Crystals of the CsCl type that contain cobalt, computed density, elastic constant C44 and lattice parameter a

This table holds calculated density, elastic constant C44 and lattice parameter a for 6 crystals of the CsCl type that contain cobalt. The calculations used PBEsol as implemented in the unnamed code. The mean atomic mass is not a calculated result. It follows from the formula.

| crystal | density (g/cm³) | C44 (GPa) | mean atomic mass (u) | a (Å) |
|---|---|---|---|---|
| TaCo | 14.2 | 73.7 | 119.9 | 3.0398 |
| CoGe | 9.1 | 37.5 | 65.8 | 2.8828 |
| GaCo | 9.3 | 123.0 | 64.3 | 2.8398 |
| FeCo | 8.7 | 149.4 | 57.4 | 2.8006 |
| TiCo | 7.0 | 66.9 | 53.4 | 2.9421 |
| AlCo | 6.3 | 152.7 | 43.0 | 2.8227 |

- TaCo has the largest lattice parameter a in the table (3.0398 Å), and FeCo has the smallest lattice parameter a (2.8006 Å).
- Where the lattice parameter a is larger, the elastic constant C44 is usually lower.
- Compare TaCo and CoGe: lattice parameter a 3.0398 Å against 2.8828 Å, elastic constant C44 73.7 GPa against 37.5 GPa. Despite the larger lattice parameter a, TaCo has the higher elastic constant C44.